Calculations with PBE in SIESTA 5.4.2 give the volume per atom and band gap of the 9 crystals that contain chlorine listed in the table below. Band gaps calculated with PBE are usually smaller than measured ones.

| crystal | volume per atom (Å³) | band gap (eV) |
|---|---|---|
| ZrNbCl6 (Fm-3m) | 29.80 | 0.0 |
| ZrVCl6 (Fm-3m) | 29.54 | 0.7 |
| ZrTaCl6 (Fm-3m) | 29.46 | 0.0 |
| LaCl3 (Fm-3m) | 22.98 | 2.4 |
| NaLiBrCl (R3m) | 22.00 | 4.5 |
| Li3Cu2Cl5 (C2/m) | 19.97 | 1.8 |
| Na2ClF (P4/mmm) | 18.94 | 5.1 |
| Na4ClF3 (Pm-3m) | 16.24 | 5.4 |
| Li2HCl (P4/mbm) | 14.24 | 2.8 |

The volume per atom tends to run against the band gap. Crystals whose band gap is larger mostly show a smaller volume per atom, though not in every case. The tendency does not hold for Na2ClF and Li2HCl. Here the crystal with the larger band gap, Na2ClF (5.1 eV against 2.8 eV), has the larger volume per atom: 18.94 Å³ against 14.24 Å³.